Using r2SCAN calculations run in VASP, the surface energy, ionisation energy and electron affinity were determined for 15 films with (11-20) faces that contain sulfur. The results are shown below.

```
crystal            crystal structure    film  surface energy (J/m²)  ionisation energy (eV)  electron affinity (eV)
NaYbS2(11-20)                   R-3m   7.7 Å                    0.9                   5.324                    2.31
Hg2TeS(11-20)                    R3m   8.8 Å                    0.1                   5.393                    4.40
CdPbSeS(11-20)                  P3m1   4.1 Å                    0.3                   5.412                    4.30
CdHgS2(11-20)                    R3m   4.1 Å                    0.3                   5.965                    4.03
Zn2SeS(11-20)                   P3m1   9.7 Å                    0.4                   6.124                    3.39
MgZnSeS(11-20)                   R3m   8.1 Å                    0.4                   6.358                    3.27
NaYS2(11-20)                    R-3m   5.9 Å                    1.0                   4.705                    2.67
MgS(11-20)                  wurtzite  14.1 Å                    0.7                   6.751                    2.63
ScTlS2(11-20)               P6_3/mmc   5.6 Å                    0.7                   4.661                    3.05
MgPbSeS(11-20)                 P-6m2   3.9 Å                    0.2                   5.602                    3.17
Zn2Cd2HgS5(11-20)                R3m   6.0 Å                    0.4                   6.235                    3.98
Li2S(11-20)                 P6_3/mmc   9.7 Å                    0.5                   5.274                    1.49
Cd2TeS(11-20)                    R3m   4.4 Å                    0.2                   5.915                    3.45
Sn2Pb3Se4S(11-20)                R3m   8.5 Å                    0.2                   4.573                    3.38
Mg2Zn2SeS3(11-20)               P3m1   5.9 Å                    0.6                   6.154                    2.98
```

At 4.40 eV, the electron affinity of Hg2TeS(11-20) is largest among these crystals, and at 1.49 eV, that of Li2S(11-20) is smallest. Sorting the crystals by electron affinity reveals a general tendency for the surface energy to be lower where the electron affinity is larger. Comparing Zn2Cd2HgS5(11-20) with MgPbSeS(11-20) shows a departure from the tendency: Zn2Cd2HgS5(11-20) has the larger electron affinity (3.98 eV versus 3.17 eV) but the higher surface energy (0.4 J/m² versus 0.2 J/m²). For the 3 crystals that contain mercury, the electron affinity averages 4.14 eV. The remaining entries average 3.01 eV.